**A table of density of states near the Fermi level, distance to the site's neighbours and change in volume per atom for point defects in crystals that contain zirconium**

I ran LDA calculations in GPAW 26.7.0 for 7 point defects in crystals that contain zirconium, and the table below gives the density of states near the Fermi level, distance to the site's neighbours and change in volume per atom that came out of them.

| crystal | crystal structure | defect | DOS within 0.4 eV of the Fermi level (states/eV per atom) | mean distance to neighbours (Å) | change in volume (%) |
|---|---|---|---|---|---|
| Mg3Zr3Tl2 | Amm2 | 16.7% Nb | 0.66 | 3.07 | -1.62 |
| Zr2CS | P6_3/mmc | 25% Hf | 0.21 | 2.26 | -0.83 |
| ZrCo2 | cubic Laves | Nb-doped, cell of 24 atoms | 1.22 | 2.79 | -0.79 |
| ZrN | I4/mmm | 25% C, −3% biaxial strain in the (001) plane | 0.27 | 2.24 | 1.07 |
| ZrTiN2 | P3m1 | 16.7% C | 0.33 | 2.14 | 1.17 |
| Zr5HfN6 | P-6m2 | 16.7% B | 0.36 | 2.32 | 3.24 |
| Zr2HfN3 | P-3m1 | 16.7% F | 0.39 | 2.49 | 3.27 |

No crystal in the table has a distance to the site's neighbours above that of Mg3Zr3Tl2 with 16.7% Nb, which is 3.07 Å, or below that of ZrTiN2 with 16.7% C, which is 2.14 Å. The density of states near the Fermi level and the distance to the site's neighbours broadly go together here, so that a higher density of states near the Fermi level usually comes with a larger distance to the site's neighbours. Not every pair fits, though. ZrTiN2 with 16.7% C has a density of states near the Fermi level of 0.33 states/eV per atom and Zr2CS with 25% Hf one of 0.21 states/eV per atom, so ZrTiN2 with 16.7% C is the one with the higher density of states near the Fermi level, and still its distance to the site's neighbours of 2.14 Å is smaller than the 2.26 Å of Zr2CS with 25% Hf.